**Results for crystals that contain titanium: Debye temperature, elastic constant C12 and minimum optical phonon frequency**

We computed Debye temperature, elastic constant C12 and minimum optical phonon frequency with SevenNet-l3i5+D3(BJ) in SevenNet for 11 crystals that contain titanium, and the table gives the results.

| crystal | elastic Debye temperature (K) | C12 (GPa) | min. optical phonon at Γ (cm⁻¹) |
|---|---|---|---|
| ZrTiZn2O6 (R3) | 508.10 | 161 | 97.94 |
| MgTiO3 (cubic perovskite) | 728.10 | 105 | −281.66 |
| HfTiZn2O6 (R3) | 480.19 | 161 | 92.19 |
| Ti2NiPtGe2 (P-4m2) | 319.58 | 123 | 122.83 |
| Ti2Si3C5 (R3m) | 554.24 | 112 | 54.43 |
| HfTiPb2O6 (P4mm) | 339.18 | 95 | 38.99 |
| Mg2HfTiO6 (R3) | 552.67 | 139 | 160.81 |
| Mg2TiGeO6 (R3) | 674.90 | 148 | 186.99 |
| TiSiC2 (P6_3mc) | 574.79 | 115 | 71.01 |
| TiZn2PbO6 (R3) | 422.68 | 144 | 97.32 |
| TiSnPb2O6 (P4/mmm) | 442.64 | 95 | −173.23 |

If you compare crystals two at a time, the one with the higher elastic constant C12 mostly also has the higher minimum optical phonon frequency. The tendency does not hold for HfTiZn2O6 and Mg2HfTiO6. The elastic constant C12 is 161 GPa for HfTiZn2O6 and 139 GPa for Mg2HfTiO6, while the minimum optical phonon frequency is 92.19 cm⁻¹ and 160.81 cm⁻¹ respectively, so the minimum optical phonon frequency of HfTiZn2O6 is lower. A quick reading tip for the table: negative entries are imaginary frequencies, and any imaginary frequency tells us this form of the structure is not stable.